The table lists the effective electron mass and minimum direct gap of 9 crystals of space group R3m, calculated with revTPSS in VASP. The geometries come from an earlier relaxation with r2SCAN. The column of mean atomic mass follows from the chemical formula and was not calculated.

| crystal | electron mass (mₑ) | mean atomic mass (u) | minimum direct gap (eV) |
|---|---|---|---|
| Cd5Te4Se | 0.07 | 115.14 | 0.589 |
| Zn5Te4Se | 0.12 | 91.63 | 0.892 |
| Al7Sb2As2P3 | 0.33 | 48.23 | 0.920 |
| Zn3CdSe3S | 0.11 | 72.19 | 1.329 |
| Sc2Ga2InN5 | 0.34 | 41.42 | 1.350 |
| ScZnInO4 | 0.25 | 41.31 | 1.837 |
| BaScNbSnO6 | 0.93 | 48.99 | 2.335 |
| SiC | 0.49 | 20.05 | 2.791 |
| MgScGaO4 | 0.40 | 29.00 | 3.364 |

The effective electron mass and the minimum direct gap mostly rise together: crystals with a larger effective electron mass usually show a larger minimum direct gap. BaScNbSnO6 and MgScGaO4 depart from this pattern. The effective electron mass is larger for BaScNbSnO6 (0.93 mₑ) than for MgScGaO4 (0.40 mₑ), yet the minimum direct gap of BaScNbSnO6, at 2.335 eV, is smaller than the 3.364 eV found for MgScGaO4.

Among the crystals, 3 contain selenium. Their effective electron masses average 0.10 mₑ, those of the others 0.46 mₑ. The largest effective electron mass in the table belongs to BaScNbSnO6, the smallest effective electron mass to Cd5Te4Se.